Crystals that contain boron: computed bulk modulus and minimum optical phonon frequency

For 16 crystals that contain boron we compute the bulk modulus and minimum optical phonon frequency with PET-OMat-S in UPET 0.3.1. The table gives the values.

| crystal | bulk modulus (GPa) | min. optical phonon at Γ (cm⁻¹) |
|---|---|---|
| CoNiB2 (Amm2) | 274.95 | 226.77 |
| In2B2SbAs2P (Pmm2) | 72.01 | 46.20 |
| B5P4N (Cm) | 172.45 | 166.76 |
| FeCoB (Cm) | 241.31 | 156.86 |
| Fe2Co2BC (Pm) | 216.26 | 145.26 |
| AlB2Sb2As (P3m1) | 82.65 | 74.86 |
| LaGdB8C4 (I4/mmm) | 210.45 | −111.87 |
| B4SbAs2P (P-42m) | 122.19 | 160.70 |
| MnFe2CoB2 (Cm) | 181.12 | 137.70 |
| TaB2 (R-3m) | 264.94 | 145.37 |
| Fe3NiB4 (Pm) | 257.86 | 193.35 |
| GaBSbAs (Pmm2) | 72.77 | 86.58 |
| KBO2 (Fd-3m) | 149.09 | −132.78 |
| AlB6Sb7 (Cm) | 85.38 | 59.47 |
| AlB3N4 (Amm2) | 295.94 | 307.16 |
| GaIn2BSb4 (R3m) | 44.98 | 31.40 |

In most cases a higher minimum optical phonon frequency comes with a higher bulk modulus. A case that does not fit is the comparison of GaBSbAs (minimum optical phonon frequency 86.58 cm⁻¹, bulk modulus 72.77 GPa) with LaGdB8C4 (minimum optical phonon frequency −111.87 cm⁻¹, bulk modulus 210.45 GPa), where the higher minimum optical phonon frequency is accompanied by a lower bulk modulus.

Another exception concerns In2B2SbAs2P and KBO2. The minimum optical phonon frequency of In2B2SbAs2P reaches 46.20 cm⁻¹, while that of KBO2 is −132.78 cm⁻¹, but the bulk modulus of In2B2SbAs2P is lower at 72.01 GPa compared with 149.09 GPa for KBO2. The largest value of the bulk modulus belongs to AlB3N4 (295.94 GPa) and the smallest to GaIn2BSb4 (44.98 GPa).

Each negative frequency in the table represents an imaginary phonon frequency. Its presence tells us that the structure, in this form, is not stable.